Calculations with r2SCAN+rVV10 in VASP 6.6.1 were carried out for 10 crystals of three elements, and the resulting minimum direct gap, effective electron mass and mean nearest-neighbour distance are collected in the table.

```
crystal          structure  minimum direct gap (eV)  electron mass (mₑ)  mean nearest-neighbour distance (Å)
Ge4Te3Se            Pmc2_1                      0.6               0.204                                2.697
Ge4TeSe3            P2_1/m                      0.9               0.260                                2.575
CdZnS2               P-3m1                      1.8               0.252                                2.435
SiSeS                 P3m1                      1.8               0.342                                2.372
GeSnS3              P2_1/c                      1.9               1.045                                2.297
CdSnO2              P4/nmm                      1.3               0.455                                2.225
LiInO2                R-3m                      3.2               0.346                                2.201
NbGaC2              P6_3mc                      0.8               0.320                                2.037
ScAlO3    cubic perovskite                      2.7               0.634                                1.951
ScB2N3                Fmm2                      2.5               0.530                                1.545
```

Of all entries, Ge4Te3Se has the largest mean nearest-neighbour distance, at 2.697 Å, while ScB2N3 has the smallest mean nearest-neighbour distance, at 1.545 Å. A larger mean nearest-neighbour distance mostly goes together with a smaller effective electron mass in this table. A counterexample is given by GeSnS3 and NbGaC2. Although GeSnS3 has the larger mean nearest-neighbour distance (2.297 Å against 2.037 Å), a larger effective electron mass is obtained for it (1.045 mₑ against 0.320 mₑ).